## Point defects in crystals that contain oxygen: maximum atomic spin moment, distance to the site's neighbours and substitution energy

This table collects the calculated maximum atomic spin moment, distance to the site's neighbours and substitution energy of 8 point defects in crystals that contain oxygen. All values come from PBEsol calculations carried out in the unnamed code.

| crystal | crystal structure | defect | max. spin moment of an atom (μB) | mean distance to neighbours (Å) | substitution energy (eV) |
|---|---|---|---|---|---|
| Si3CO8 | C2 | Al-doped, cell of 48 atoms | 0.144 | 1.75 | 2.2 |
| MnO2 | rutile | V-doped, cell of 24 atoms | 2.204 | 1.87 | -2.3 |
| V2O5 | Pmmn | Ge-doped, cell of 28 atoms | 0.628 | 1.84 | 5.0 |
| VO2 | P4_2/mnm | Mo-doped, cell of 24 atoms | 0.958 | 1.95 | 1.5 |
| PbO2 | Pbcn | N-doped, cell of 24 atoms | 0.797 | 2.23 | 4.2 |
| La2MgCoO6 | R-3 | Ir-doped, cell of 40 atoms | 0.868 | 1.94 | 0.6 |
| TiO2 | I4_1/amd | Na-doped, cell of 54 atoms | 0.305 | 2.28 | 9.3 |
| NbVIr2O8 | Pmmm | N-doped, cell of 24 atoms | 0.664 | 1.94 | 2.7 |

The maximum atomic spin moment ranges from 0.144 μB for Al-doped Si3CO8 to 2.204 μB for V-doped MnO2. There is a general tendency for a higher substitution energy to be accompanied by a smaller maximum atomic spin moment. Compare Ge-doped V2O5 with Al-doped Si3CO8: the substitution energy is 5.0 eV for Ge-doped V2O5 and 2.2 eV for Al-doped Si3CO8, so higher for Ge-doped V2O5, whereas the maximum atomic spin moment of Ge-doped V2O5, 0.628 μB, is larger than that of Al-doped Si3CO8, 0.144 μB. Defect energies refer to neutral defects, with atoms exchanged with the pure elements.